## Computed values: volume per atom and minimum direct gap of crystals that contain aluminium

This table holds calculated volume per atom and minimum direct gap for 9 crystals that contain aluminium. The method was LDA, run in VASP.

<table>
<tr><th>crystal</th><th>structure</th><th>volume per atom (Å³)</th><th>minimum direct gap (eV)</th></tr>
<tr><td>AlGa2In3P6</td><td>Cm</td><td>22.237</td><td>1.042</td></tr>
<tr><td>Al3BP4</td><td>R3m</td><td>17.966</td><td>1.191</td></tr>
<tr><td>CsRbAl2BrCl5</td><td>Imm2</td><td>26.714</td><td>1.870</td></tr>
<tr><td>LaLuAl2O6</td><td>P4/mmm</td><td>9.934</td><td>3.586</td></tr>
<tr><td>Al2Ga4Sb3P3</td><td>P-4m2</td><td>23.719</td><td>0.270</td></tr>
<tr><td>AlGa3Sb4</td><td>R3m</td><td>28.053</td><td>0.220</td></tr>
<tr><td>AlBiO3</td><td>cubic perovskite</td><td>10.342</td><td>1.917</td></tr>
<tr><td>SrAlSiH</td><td>P3m1</td><td>17.885</td><td>1.340</td></tr>
<tr><td>Al5SbAs2P2</td><td>R3m</td><td>22.672</td><td>0.707</td></tr>
</table>

Crystals with a larger minimum direct gap tend to have a smaller volume per atom. The rule is not strict. CsRbAl2BrCl5 is an exception. Its minimum direct gap is larger than that of AlGa2In3P6 (1.870 eV against 1.042 eV). Yet its volume per atom is larger: 26.714 Å³ against 22.237 Å³. Split the table in two. The 3 crystals that contain antimony have a mean minimum direct gap of 0.399 eV. The others have a mean of 1.824 eV.